## Band gaps of crystals that contain germanium

In this example, 20 crystals that contain germanium are compared. Their band gaps were calculated with r2SCAN, using VASP 6.6.1. A different method, PBEsol, had been used to relax the crystal structures before these calculations were made. No calculation is needed for the mean atomic mass, since it follows from the formula of each crystal.

```
crystal	band gap (eV)	mean atomic mass (u)
Ge5Pb4C (R3m)	0.000	120.40
LiCu2Ge (Heusler)	0.000	51.67
Ti2TaPd3Ge3 (Amm2)	0.000	90.43
Ni3Pd3SiGe2 (Pm)	0.000	74.30
Ge2PbC (R3m)	0.000	91.12
Al3Pt4Ge (R3)	0.000	116.74
La2HgGeO6 (P4/mmm)	0.000	64.70
Si3Ge2SnC2 (P3m1)	0.000	46.53
Si3Ge5Sn2 (Cm)	0.260	68.48
Si5GeSnC5 (Cm)	0.309	32.65
Ge4Te2SeS (Cm)	0.318	82.09
Si3Ge (Fmm2)	0.329	39.22
SiGe (C2/c)	0.730	50.36
SrTi2GeO6 (P4mm)	1.558	35.20
HfGe4SnO8 (P2/m)	1.820	51.12
Ge2SnO6 (C2)	3.197	40.00
SiGe2SnO8 (P3m1)	3.470	35.00
Hf2SiGeO8 (P3m1)	4.449	48.81
Si6GeSnO16 (C2)	4.602	25.66
CsNaGeF6 (F-43m)	6.795	38.06
```

The table can be split into the 7 crystals that contain oxygen and the rest. The mean band gap is 2.728 eV for the first group and 0.672 eV for the second. A larger band gap mostly goes with a lower mean atomic mass in this table, but not in every case. The trend does not hold everywhere. Compared with Si5GeSnC5, Hf2SiGeO8 has a larger band gap (4.449 eV against 0.309 eV), but its mean atomic mass is higher (48.81 u against 32.65 u).